For this table we took 10 sheets that contain selenium and ran r2SCAN calculations in GPAW 26.7.0 to get their work function and density of states near the Fermi level. The geometries came from an earlier relaxation with PBE+D3(BJ).

```
crystal                     form  work function (eV)  DOS within 0.2 eV of the Fermi level (states/eV per atom)
NbSe2    turned 180°, Se over Nb               5.692                                                        0.9
TaMoSe4             single layer               5.556                                                        0.5
NbWSe4                  2 layers               5.557                                                        0.5
TaWSe4                  2 layers               5.485                                                        0.5
TaSnSe4                 2 layers               5.424                                                        0.4
TiSe2                   4 layers               5.499                                                        0.2
TiSnSe4                 2 layers               5.890                                                        0.2
HfSnSe4                 2 layers               6.046                                                        0.2
ScNbSe4                 2 layers               5.848                                                        0.1
HfTeSe                  2 layers               4.821                                                        0.1
```

The work functions and densities of states near the Fermi level in the table did not line up in any clear way. Of all the crystals, HfSnSe4 had the largest work function, 6.046 eV, and HfTeSe had the smallest work function, 4.821 eV. The 3 crystals that contain tin had a mean work function of 5.787 eV, compared with 5.494 eV for the others.